## Crystals that contain silicon: effective hole mass and mean nearest-neighbour distance

This table contains 12 crystals that contain silicon. Their effective hole mass and mean nearest-neighbour distance were not taken from experiment but calculated with r2SCAN in VASP.

| crystal | structure | hole mass (mₑ) | mean nearest-neighbour distance (Å) |
|---|---|---|---|
| HfSiO4 | I4_1/amd | 2.3 | 1.7036 |
| Hf2Si2SO7 | Cm | 1.5 | 1.7405 |
| ScTaSiGeO8 | I-4m2 | 3.2 | 1.7470 |
| ZrSi3O8 | Immm | 1.6 | 1.8058 |
| Si2C3 | I-4m2 | 0.6 | 1.8166 |
| ZrSi2GeO8 | Pm | 1.7 | 1.8347 |
| SnSiO4 | Pmn2_1 | 1.6 | 1.8559 |
| Zr2SiGeO8 | C2/m | 1.8 | 1.8705 |
| ZrSi4C5 | R3m | 0.4 | 1.9150 |
| SiSn2N4 | spinel | 0.6 | 1.9234 |
| Be2SiGeAs3P | P1 | 0.2 | 2.2391 |
| GaInCdSiAs4 | I-4 | 0.1 | 2.4472 |

Among the listed crystals, the effective hole mass of ScTaSiGeO8 is largest and that of GaInCdSiAs4 is smallest, with 3.2 mₑ and 0.1 mₑ respectively. Crystals with a larger effective hole mass tend to have a smaller mean nearest-neighbour distance. An exception to this tendency is Zr2SiGeO8: its effective hole mass is larger than that of Hf2Si2SO7 (1.8 mₑ against 1.5 mₑ), yet its mean nearest-neighbour distance is larger (1.8705 Å against 1.7405 Å). Of the crystals listed, 7 contain oxygen. Their mean effective hole mass is 2.0 mₑ, against 0.4 mₑ for the remaining entries.